For 6 crystals that contain boron, the maximum atomic spin moment, degree of spin polarisation near the Fermi level and density of states near the Fermi level given below were computed with VASP at the optB86b-vdW level. The geometries used here were obtained from an earlier relaxation with PBE. The mean atomic mass listed in the table is derived from the composition rather than from the calculations.

| crystal | structure | max. spin moment of an atom (μB) | mean atomic mass (u) | degree of spin polarisation (%) | DOS within 0.2 eV of the Fermi level (states/eV per atom) |
|---|---|---|---|---|---|
| Fe3CoB2 | Fmm2 | 1.9 | 41 | 13.6 | 0.74 |
| CoNi3B2 | Fmm2 | 0.6 | 43 | 15.3 | 0.74 |
| FeBC | P6_3mc | 2.5 | 26 | 27.1 | 0.46 |
| CoPd3B2 | Fmm2 | 1.1 | 67 | 30.5 | 0.64 |
| Mn3CoB2 | Fmm2 | 1.2 | 41 | 50.8 | 1.15 |
| FeB | Pnma | 1.2 | 33 | 74.1 | 0.82 |

The maximum atomic spin moment ranges from 0.6 μB for CoNi3B2 to 2.5 μB for FeBC. The mean atomic mass generally runs counter to the maximum atomic spin moment, being lower in crystals whose maximum atomic spin moment is larger.

A counterexample is given by Fe3CoB2 and FeB. With a maximum atomic spin moment of 1.9 μB, Fe3CoB2 exceeds FeB (1.2 μB) in this respect, but its mean atomic mass, 41 u, is higher than the 33 u found for FeB. Averaged over the 3 crystals that contain iron, the maximum atomic spin moment is 1.9 μB. The other crystals average 1.0 μB.